For 7 point defects in crystals that contain oxygen, the distance to the site's neighbours, change in volume per atom and substitution energy were calculated in SevenNet 0.13.0 at the SevenNet-0+D3(BJ) level and are listed below.

| crystal | crystal structure | defect | mean distance to neighbours (Å) | change in volume (%) | substitution energy (eV) |
|---|---|---|---|---|---|
| BaTiO3 | R3m | Hf-doped, cell of 35 atoms | 2.04 | 1.34 | −1.290 |
| K2TaNbO6 | R3m | Ti-doped, cell of 40 atoms | 2.03 | −0.59 | 0.218 |
| MgZnO2 | P-6m2 | F-doped, cell of 32 atoms | 2.18 | 1.27 | 0.522 |
| Ta2O5 | Cmmm | Nb-doped, cell of 28 atoms | 2.02 | 0.22 | 1.230 |
| HfTi3O8 | P2 | Nb-doped, cell of 24 atoms | 2.04 | 1.86 | 1.736 |
| Sr3PbO | Pm-3m | Cl-doped, cell of 35 atoms | 2.84 | 3.37 | 2.214 |
| Y2O3 | Ia-3 | Ba-doped, cell of 40 atoms | 2.60 | 2.55 | 4.228 |

Change in volume per atom and substitution energy tend to rise together here, with some exceptions. Compare Hf-doped BaTiO3 with Nb-doped Ta2O5. The change in volume per atom of Hf-doped BaTiO3 is larger (1.34 % against 0.22 %), yet its substitution energy (−1.290 eV) is lower than that of Nb-doped Ta2O5 (1.230 eV). All defects are taken as neutral. Their energies refer to atoms exchanged with the pure elements.